## Results for crystals that contain gallium: calculated transverse speed of sound, elastic constant C11 and mean nearest-neighbour distance

The table below lists the transverse speed of sound, elastic constant C11 and mean nearest-neighbour distance of 14 crystals that contain gallium, calculated with PBEsol in VASP. It should be added that the mean atomic mass follows from the formula alone and is not an outcome of the calculations.

```
crystal	structure	mean atomic mass (u)	transverse speed of sound (km/s)	C11 (GPa)	mean nearest-neighbour distance (Å)
Ga5InN6	P4/mmm	46	4.2	422.42	2.0741
MnCr3AlGa	P4mm	51	4.1	367.59	2.4184
Mn3Ga	Fm-3m	59	3.1	280.20	2.4458
NbGaC2	P6_3mc	47	3.2	270.26	2.0234
Sc2AlGaN4	P3m1	30	4.0	264.86	1.9622
GaIn2N3	I-4m2	57	3.1	257.22	2.0635
Al2GaAs2N	I-4m2	48	3.3	177.66	2.2083
AlGaS3	R3c	39	3.5	170.98	2.3709
AlGaS3	R32	39	3.5	169.36	2.3794
Ga2CuPS2	I-4m2	50	3.1	153.36	2.2980
Ga3As2P	I-4m2	65	3.1	144.14	2.4095
AlGa2As2P	I-4m2	58	3.2	143.12	2.4115
Ga2PbH2	P-3m1	70	1.8	107.09	1.8693
GaInAs2	P3m1	84	2.4	102.84	2.5030
```

For most pairs of crystals in the table, the one with the higher elastic constant C11 also has the higher transverse speed of sound. Mn3Ga and AlGaS3 (R32) go against this tendency. Mn3Ga has the higher elastic constant C11 of the two (280.20 GPa against 169.36 GPa). Yet its transverse speed of sound is lower: 3.1 km/s against 3.5 km/s. NbGaC2 and AlGaS3 (R3c) likewise do not follow the tendency. NbGaC2 shows the higher elastic constant C11, 270.26 GPa compared with 170.98 GPa for AlGaS3 (R3c), but its transverse speed of sound, 3.2 km/s, is lower than the 3.5 km/s of AlGaS3 (R3c).